Below you'll find 14 crystals that contain cadmium with their volume per atom and density. These are calculated values. The method was SevenNet-0+D3(BJ), run in SevenNet. The mean atomic mass column comes straight from the formula, not from any calculation.

| crystal | structure | volume per atom (Å³) | density (g/cm³) | mean atomic mass (u) |
|---|---|---|---|---|
| ZnCd2Te3 | I-4m2 | 32.361 | 5.8 | 112.2 |
| CdHg4Se5 | I-4m2 | 29.441 | 7.4 | 131.0 |
| HgCdSe2 | Cm | 29.252 | 6.7 | 117.7 |
| MnCdSe2 | R3m | 26.756 | 5.0 | 81.3 |
| CdCl2 | P4_2/nmc | 24.966 | 4.1 | 61.1 |
| ZnCd3SeS3 | Cm | 24.535 | 4.9 | 72.2 |
| MgCdCl4 | C2/m | 23.872 | 3.2 | 46.4 |
| ZnCdCl4 | P2/m | 23.602 | 3.7 | 53.3 |
| ZnCd2S3 | Imm2 | 23.204 | 4.6 | 64.4 |
| Mg2ZnCdSeS3 | Cm | 23.081 | 3.6 | 50.2 |
| CdSnO2 | I4mm | 17.948 | 6.1 | 65.8 |
| MgZn2Cd3O6 | C2 | 14.250 | 5.7 | 49.0 |
| TaCdSbO6 | F-43m | 13.475 | 7.0 | 56.8 |
| NaCdCO3F | P-6m2 | 13.362 | 3.8 | 30.6 |

The largest volume per atom belongs to ZnCd2Te3, with 32.361 Å³. The smallest belongs to NaCdCO3F, with 13.362 Å³. Crystals with a higher mean atomic mass mostly have a larger volume per atom as well. It is a tendency, not a strict rule.

Compare CdSnO2 with MgCdCl4. CdSnO2 has the higher mean atomic mass of the two, 65.8 u against 46.4 u. Its volume per atom is still smaller, 17.948 Å³ against 23.872 Å³. Averaged over the 4 crystals that contain oxygen, the volume per atom is 14.759 Å³. For the rest it is 26.107 Å³.